For 9 crystals that contain indium, we calculated the transverse speed of sound and elastic constant C13 with PET-MAD-S 1.6, using UPET. The results are collected in the following table.

```
crystal	structure	transverse speed of sound (km/s)	C13 (GPa)
AlGa3In2N6	P31m	3.850	97.40
Sc3AlIn2N6	P3m1	3.366	114.55
In4B3P7	R3m	3.045	55.59
Mg4Al3In	R-3m	3.016	33.21
Ga3In2SbAs4	R3m	2.357	30.52
AlInSe3	R32	2.248	46.38
AlInSbN	R3m	2.204	46.72
NaIn3Sb2Te2	P-4m2	1.113	24.08
InAgCl2	R-3m	1.005	31.42
```

Looking at the elastic constant C13 column, the values range from 24.08 GPa for NaIn3Sb2Te2 up to 114.55 GPa for Sc3AlIn2N6. In most cases, the crystal with the higher transverse speed of sound also has the higher elastic constant C13. An exception: Mg4Al3In has a transverse speed of sound of 3.016 km/s and AlInSbN one of 2.204 km/s, so the transverse speed of sound of Mg4Al3In is higher. Even so, the elastic constant C13 of Mg4Al3In (33.21 GPa) is lower than that of AlInSbN (46.72 GPa).